Calculations with PET-MAD-S 1.6 in UPET 0.3.1 gave mean nearest-neighbour distance, maximum zone-centre phonon frequency without LO shift and elastic constant C44 for 18 crystals that contain antimony, as tabulated below.

| crystal | structure | mean nearest-neighbour distance (Å) | max. phonon at Γ, no LO shift (cm⁻¹) | C44 (GPa) |
|---|---|---|---|---|
| GaIr2Sb | P-6m2 | 2.6090 | 189 | 102.85 |
| Ca3Ag3SbP2 | P-6 | 2.8141 | 241 | 39.76 |
| Al4Sb3As | P-43m | 2.5733 | 347 | 39.19 |
| MgAuSb | half-Heusler | 2.8072 | 193 | 38.23 |
| Pt4Bi7Sb | R3 | 2.7650 | 152 | 37.29 |
| Al3Ga4Sb3As4 | R3m | 2.5019 | 366 | 30.78 |
| Al5Sb3P2 | R3m | 2.4965 | 425 | 29.92 |
| Si3Sb4 | I-43d | 2.6217 | 349 | 28.94 |
| Al2SbP | P3m1 | 2.4606 | 404 | 28.45 |
| Al4In4Sb3AsP4 | R3m | 2.4743 | 414 | 24.75 |
| Zn4Sb2S | P4/mmm | 2.6528 | 233 | 24.11 |
| GaIn2Sb2P | P3m1 | 2.6170 | 303 | 23.04 |
| In7Sb2As4P | R3m | 2.6467 | 309 | 21.34 |
| In3AgSb2Te2 | P-4m2 | 2.8108 | 179 | 18.04 |
| La2CuPdSb4 | P-4m2 | 2.9510 | 170 | 12.67 |
| LaAlGaSb3 | P3m1 | 2.7478 | 303 | 11.87 |
| Ga2InSb2N | I-4m2 | 2.4125 | 391 | 9.07 |
| Li2PbSbP | P4mm | 2.6862 | 404 | 1.51 |

The data show no consistent pattern between elastic constant C44 and maximum zone-centre phonon frequency without LO shift.

The calculations do not establish that all listed crystals can be made. Some exist only on paper.